Calculated net spin moment per atom and formation energy of crystals of space group P4/nmm that contain silicon

Listed are 6 crystals of space group P4/nmm that contain silicon with their net spin moment per atom and formation energy, as calculated by PBEsol in GPAW 26.7.0. Unlike the other values, the mean atomic mass was not calculated but taken from the formula.

```
crystal	mean atomic mass (u)	net moment per atom (μB)	formation energy (eV/atom)
Mn2GaCo4Si	55	1.1	-0.351
SrMnSi	57	0.7	-0.304
YMnSi	57	0.6	-0.622
LaMnSi	74	0.6	-0.509
CaMnSi	41	0.6	-0.372
CeFeSi	75	0.0	-0.628
```

On the whole, the formation energy is higher where the net spin moment per atom is larger, although the tendency is not strict. The tendency does not hold for Mn2GaCo4Si compared with SrMnSi. With net spin moment per atom values of 1.1 μB and 0.7 μB, their formation energies are -0.351 eV/atom and -0.304 eV/atom, so the formation energy of Mn2GaCo4Si is lower. Of the crystals listed, SrMnSi has the highest formation energy, at -0.304 eV/atom, and CeFeSi the lowest, at -0.628 eV/atom.